**Bismuth-doped crystals that contain tellurium and their change in volume per atom and density of states near the Fermi level**

We report the change in volume per atom and density of states near the Fermi level of 15 bismuth-doped crystals that contain tellurium. The values were obtained from PBE+D3(BJ) calculations in VASP.

| crystal | crystal structure | defect | change in volume (%) | DOS within 0.4 eV of the Fermi level (states/eV per atom) |
|---|---|---|---|---|
| NbTeS | P-6m2 | Bi-doped, cell of 24 atoms | 4.6 | 0.794 |
| ScVTe2Se2 | P-6m2 | Bi-doped, cell of 24 atoms | 2.9 | 0.722 |
| TaMoTe2Se2 | Cm | Bi-doped, cell of 24 atoms | 1.3 | 0.546 |
| PdPtTe2 | R3m | Bi-doped, cell of 28 atoms | 0.4 | 0.471 |
| HfTiTe4 | P-3m1 | Bi-doped, cell of 24 atoms | 3.8 | 0.463 |
| HfTiTe2Se2 | P2/m | Bi-doped, cell of 24 atoms | 0.8 | 0.456 |
| Hf2SnTe6 | P-3m1 | Bi-doped, cell of 36 atoms | 0.4 | 0.389 |
| In2Te3 | R-3m | Bi-doped, cell of 35 atoms | 0.0 | 0.370 |
| HfTe2 | CdI2 type | Bi-doped, −2% biaxial strain in the (0001) plane, cell of 27 atoms | 0.1 | 0.348 |
| TiPtTe2Se2 | Pm | Bi-doped, cell of 24 atoms | 0.2 | 0.331 |
| ReMoTe2S2 | P3m1 | Bi-doped, cell of 24 atoms | 0.5 | 0.319 |
| TiPtTe3S | Pm | Bi-doped, cell of 24 atoms | 0.2 | 0.293 |
| Hf4Te3Se3S2 | P3m1 | Bi-doped, cell of 36 atoms | 0.2 | 0.292 |
| TaMo3Te2S6 | P-6m2 | Bi-doped, cell of 36 atoms | 0.1 | 0.277 |
| ZrHf2TeSe5 | P3m1 | Bi-doped, cell of 36 atoms | −0.3 | 0.220 |

The density of states near the Fermi level mostly increases with the change in volume per atom, so a larger change in volume per atom usually means a higher density of states near the Fermi level. A departure from this pattern appears for Bi-doped TiPtTe3S and Bi-doped In2Te3. The change in volume per atom is larger for Bi-doped TiPtTe3S (0.2 %) than for Bi-doped In2Te3 (0.0 %), yet the density of states near the Fermi level is lower for Bi-doped TiPtTe3S (0.293 states/eV per atom) than for Bi-doped In2Te3 (0.370 states/eV per atom). The largest change in volume per atom in the table belongs to Bi-doped NbTeS, at 4.6 %, and the smallest change in volume per atom to Bi-doped ZrHf2TeSe5, at −0.3 %.